# Log entry, crystals of space group P3m1: bulk modulus, minimum direct gap and estimated Vickers hardness

Below are calculated bulk modulus, minimum direct gap and estimated Vickers hardness for 8 crystals of space group P3m1. The method throughout is PBE, and the code is the unnamed code.

```
crystal     bulk modulus (GPa)  minimum direct gap (eV)  estimated Vickers hardness (GPa)
GaBPN                      156                      0.4                              17.6
Al3GaIn2N6                 159                      1.0                              12.6
B2PN                       214                      0.9                              27.8
Ga3InP4                     70                      0.8                               6.5
AlIn2P3                     66                      1.0                               5.3
Ga3As2P                     66                      0.5                               6.7
GaBP2                      103                      1.0                              11.9
Si5Ge                       84                      1.3                               9.1
```

The 3 crystals that contain nitrogen have a mean bulk modulus of 176 GPa. The others average 78 GPa. Crystals with a higher bulk modulus tend to have a higher estimated Vickers hardness as well, though this is a tendency and not a strict rule. Take Al3GaIn2N6 (bulk modulus 159 GPa, estimated Vickers hardness 12.6 GPa) and GaBPN (bulk modulus 156 GPa, estimated Vickers hardness 17.6 GPa). The first has the higher bulk modulus, but its estimated Vickers hardness is lower, which goes against the trend.